We ran PBEsol in the unnamed plane-wave code on 7 point defects in crystals that contain gallium. What came out is the distance to the site's neighbours, maximum atomic spin moment and density of states near the Fermi level you see in the table.

```
crystal     crystal structure                      defect  mean distance to neighbours (Å)  max. spin moment of an atom (μB)  DOS within 0.4 eV of the Fermi level (states/eV per atom)
GaFe3              Cu3Au type  Zn-doped, cell of 32 atoms                             2.54                             2.347                                                      0.727
Ga4FeCo3               P4/mmm                      25% Al                             2.47                             0.294                                                      0.665
GaCo                CsCl type  Pb-doped, cell of 32 atoms                             2.56                             0.243                                                      0.616
GaFeCo2               Heusler  Ir-doped, cell of 32 atoms                             2.52                             2.797                                                      0.517
Zr3Mn2Ga6                Pmmn                    8.33% Ge                             2.72                             2.021                                                      0.510
ScZrGa2Ge2               Amm2  Mn-doped, cell of 36 atoms                             2.88                             2.840                                                      0.435
MnGaCu2Te4                I-4  Ge-doped, cell of 32 atoms                             2.66                             3.828                                                      0.295
```

- Put the density of states near the Fermi level next to the maximum atomic spin moment. Mostly, when one goes up, the other goes down.
- But look at Zn-doped GaFe3 and Pb-doped GaCo. Zn-doped GaFe3 has the higher density of states near the Fermi level, 0.727 states/eV per atom against 0.616 states/eV per atom. Yet its maximum atomic spin moment is larger: 2.347 μB against 0.243 μB.
- The maximum atomic spin moment runs from 0.243 μB for Pb-doped GaCo up to 3.828 μB for Ge-doped MnGaCu2Te4.